Distance to the site's neighbours, density of states near the Fermi level, change in volume per atom and maximum atomic spin moment of manganese-doped crystals

For 13 manganese-doped crystals, the table gives the distance to the site's neighbours, density of states near the Fermi level, change in volume per atom and maximum atomic spin moment as calculated with r2SCAN+rVV10 in the unnamed code.

| crystal | crystal structure | defect | mean distance to neighbours (Å) | DOS within 0.4 eV of the Fermi level (states/eV per atom) | change in volume (%) | max. spin moment of an atom (μB) |
|---|---|---|---|---|---|---|
| Al3Co | P4/mmm | Mn-doped, cell of 32 atoms | 2.5874 | 0.43 | 1.064 | 2.826 |
| FeNi3 | Cu3Au type | Mn-doped, cell of 32 atoms | 2.5163 | 0.61 | 1.055 | 3.547 |
| CuAu | P4/mmm | Mn-doped, cell of 32 atoms | 2.7626 | 0.28 | 0.791 | 4.249 |
| WSi2 | I4/mmm | Mn-doped, cell of 27 atoms | 2.6286 | 0.22 | 0.788 | 3.659 |
| Ni3Pt | Cu3Au type | Mn-doped, cell of 32 atoms | 2.5764 | 1.07 | 0.740 | 3.760 |
| CuRh2Si | Heusler | Mn-doped, cell of 32 atoms | 2.5363 | 0.37 | 0.651 | 3.912 |
| Ti2O | CdI2 type | Mn-doped, cell of 27 atoms | 2.3107 | 0.41 | -0.058 | 3.691 |
| TiSe2 | CdI2 type | Mn-doped, cell of 27 atoms | 2.4990 | 0.30 | -0.100 | 3.278 |
| Ge2Sb2Te5 | P-3m1 | Mn-doped, cell of 36 atoms | 2.7849 | 0.21 | -0.523 | 4.475 |
| NbC | rock salt | Mn-doped, cell of 32 atoms | 2.1935 | 0.39 | -0.761 | 3.220 |
| TaV2 | cubic Laves | Mn-doped, cell of 24 atoms | 2.9570 | 1.15 | -0.858 | 3.319 |
| ZrRu | CsCl type | Mn-doped, cell of 32 atoms | 2.8267 | 0.28 | -1.060 | 4.152 |
| SnO | P4/nmm | Mn-doped, cell of 32 atoms | 2.0829 | 0.03 | -1.081 | 4.221 |

We find no clear link between distance to the site's neighbours and maximum atomic spin moment in these data. The distance to the site's neighbours ranges from 2.0829 Å for Mn-doped SnO to 2.9570 Å for Mn-doped TaV2. The distance to the site's neighbours of Mn-doped Al3Co (2.5874 Å) is close to that of Mn-doped Ni3Pt (2.5764 Å), while their maximum atomic spin moments differ clearly: 2.826 μB against 3.760 μB.